The table holds calculated band gaps on the k-point mesh. It covers 11 crystals that contain vanadium. The method is r2SCAN, and the program is VASP. Before these calculations, all structures had been relaxed with PBE+U. Zero stands for any gap under 0.1 eV. The mean atomic mass is derived from the formula, not from the calculations.

| crystal | structure | mean atomic mass (u) | gap on the k-point mesh (eV) |
|---|---|---|---|
| Li4V5O12 | P-3 | 22.6 | 0.0 |
| Li3VCr3O8 | C2/m | 23.7 | 0.6 |
| NaV6O15 | Cm | 25.8 | 0.0 |
| KNa2VO3 | Pnma | 26.3 | 0.5 |
| Li2V3SnO8 | Cc | 29.5 | 0.4 |
| V2Mn4O9 | P-3c1 | 31.0 | 0.6 |
| V4Sn2O9F2 | C2/m | 36.7 | 0.0 |
| CsVOF3 | Pbam | 42.8 | 1.6 |
| Sr3VZnO6 | Cc | 43.2 | 0.8 |
| SmV2BiO8 | I-4m2 | 49.1 | 3.1 |
| V2ZnPb3O9 | P-3m1 | 62.2 | 1.7 |

The band gaps on the k-point mesh mostly follow the mean atomic masses. A crystal with a higher mean atomic mass usually has a larger band gap on the k-point mesh. Compare V4Sn2O9F2 with Li3VCr3O8. The mean atomic mass of V4Sn2O9F2, 36.7 u, is higher than the 23.7 u of Li3VCr3O8. The band gap on the k-point mesh of V4Sn2O9F2, 0.0 eV, is smaller than the 0.6 eV of Li3VCr3O8. This goes against the tendency.